**Crystals that contain tin: net spin moment per atom and formation energy**

The table below lists the net spin moment per atom and formation energy of 14 crystals that contain tin, all calculated with PBE+D3(BJ) in VASP 6.6.1.

| crystal | structure | net moment per atom (μB) | formation energy (eV/atom) |
|---|---|---|---|
| Al2CuSnO6 | P-3m1 | 0.118 | -1.9364 |
| CuSn3O4 | P4mm | 0.102 | -1.0866 |
| CdCu2Sn3O6 | P4mm | 0.020 | -0.9137 |
| Cd3Cu2Sn3O8 | P4mm | 0.012 | -0.8546 |
| TaVSnS6 | P312 | 0.131 | -0.7927 |
| VMo2SnS8 | P-6m2 | 0.065 | -0.7248 |
| VSnSeS3 | Cm | 0.116 | -0.5811 |
| VSnSeS3 | P2_1/m | 0.137 | -0.5810 |
| VSn3S8 | P2/m | 0.059 | -0.5713 |
| VSn2Se3S3 | P3m1 | 0.115 | -0.5019 |
| VSnSe3S | Pm | 0.122 | -0.4945 |
| VSnSe4 | C2/m | 0.133 | -0.4422 |
| ReSnS4 | P2_1/m | 0.092 | -0.4316 |
| VSn3S8 | Pmm2 | 0.071 | -0.3602 |

Within this table, knowing the net spin moment per atom doesn't help much in guessing the formation energy.